We calculated the formation energy and density of states near the Fermi level of 9 crystals that contain tin with PBEsol. The calculations used ABINIT. The table gives the results. Unlike the other columns, the mean atomic mass needs no calculation. The formula gives it.

```
crystal     structure  mean atomic mass (u)  formation energy (eV/atom)  DOS within 0.2 eV of the Fermi level (states/eV per atom)
Si5Ge2SnC2        R3m                  42.8                        0.45                                                      0.269
Au2SnBi         P-6m2                 180.4                       -0.12                                                      0.450
CuAuSn2         P-3m1                 124.5                       -0.15                                                      0.322
K2Sn2TeC         P3m1                  75.9                        0.25                                                      0.770
SnP         rock salt                  74.8                       -0.08                                                      0.317
Si4Ge4SnC         R3m                  53.4                        0.29                                                      0.092
La3SnO          Pm-3m                 110.3                       -1.61                                                      0.955
SrZrAg2Sn2        R3m                 105.3                       -0.35                                                      0.198
SiSnPbC          P3m1                  91.5                        0.63                                                      0.306
```

Mean atomic mass and formation energy mostly run in opposite directions. A higher mean atomic mass usually comes with a lower formation energy. Au2SnBi and La3SnO go against this trend. The mean atomic mass of Au2SnBi is higher (180.4 u against 110.3 u). Yet its formation energy is higher: -0.12 eV/atom against -1.61 eV/atom.

Another exception involves SiSnPbC and SnP. SiSnPbC has the higher mean atomic mass, with 91.5 u compared with 74.8 u for SnP. Even so, its formation energy of 0.63 eV/atom is higher than the -0.08 eV/atom of SnP. The 4 crystals that contain carbon have a mean formation energy of 0.41 eV/atom. The others have a mean of -0.46 eV/atom.